### Band gaps of crystals of space group Cm that contain sulfur

This file holds band gaps for 6 crystals of space group Cm that contain sulfur. The values come from PBE+D3(BJ) calculations run in CP2K 2026.2. Structure relaxation was done with PBEsol prior to the calculations listed here. The mean atomic mass is given by the formula of each crystal. It is not a result of the calculations.

| crystal | band gap (eV) | mean atomic mass (u) |
|---|---|---|
| AlGaS3 | 1.30 | 38.6 |
| Mg2GeS2O2 | 1.04 | 31.1 |
| Ag2P2Te3S3 | 0.23 | 75.7 |
| Ag2Bi2Te3S3 | 0.00 | 111.3 |
| Ag2Sb2Te3S3 | 0.00 | 93.8 |
| Ag2As2Te3S3 | 0.00 | 84.5 |

Sorting by mean atomic mass roughly reverses the order by band gap. Crystals with a higher mean atomic mass mostly have a smaller band gap. The trend does not hold for AlGaS3 and Mg2GeS2O2. Mean atomic mass: 38.6 u for AlGaS3, 31.1 u for Mg2GeS2O2. Band gap: 1.30 eV for AlGaS3, 1.04 eV for Mg2GeS2O2. So AlGaS3 has the higher mean atomic mass, but its band gap is larger.